Table of maximum atomic spin moment and gap between filled and empty levels for point defects in crystals that contain silicon

The following table summarises the maximum atomic spin moment and gap between filled and empty levels of 8 point defects in crystals that contain silicon, each calculated with PBEsol as implemented in GPAW. The geometries entering these calculations come from a prior relaxation with PBE.

| crystal | crystal structure | defect | max. spin moment of an atom (μB) | gap between filled and empty levels (eV) |
|---|---|---|---|---|
| Hf2SiGeO8 | I-4 | 12.5% N | 0.28 | 0.883 |
| Si4Ge3Sn | Pm | Ge vacancy (site 1 of 3), +0.75% biaxial strain in the (100) plane, cell of 31 atoms | 0.00 | 0.000 |
| NaLiSi2Ge2N6 | Cm | 5.56% C | 0.23 | 0.846 |
| Si2GeO6 | C2 | B-doped, cell of 36 atoms | 0.16 | 0.089 |
| SiGe6 | C2/m | Ge vacancy (site 5 of 6), cell of 41 atoms | 0.01 | 0.000 |
| SiGeO4 | P2_1/c | Bi-doped, cell of 48 atoms | 0.21 | 0.000 |
| TiSi2O6 | C2 | 16.7% P | 0.30 | 0.620 |
| SiO2 | P4_12_12 | H interstitial, cell of 25 atoms | 0.25 | 3.512 |

The maximum atomic spin moment ranges from 0.00 μB for the Ge vacancy in Si4Ge3Sn to 0.30 μB for TiSi2O6 with 16.7% P. Looking down the table, one sees that the gap between filled and empty levels mostly follows the maximum atomic spin moment: crystals with a larger maximum atomic spin moment usually have a larger gap between filled and empty levels. The trend does not hold for TiSi2O6 with 16.7% P and the H interstitial in SiO2. Although TiSi2O6 with 16.7% P has the larger maximum atomic spin moment of the two (0.30 μB against 0.25 μB), its gap between filled and empty levels is smaller than that of the H interstitial in SiO2 (0.620 eV against 3.512 eV). If the table is split into the 5 crystals that contain oxygen and the others, the mean maximum atomic spin moment is 0.24 μB for the first group and 0.08 μB for the second.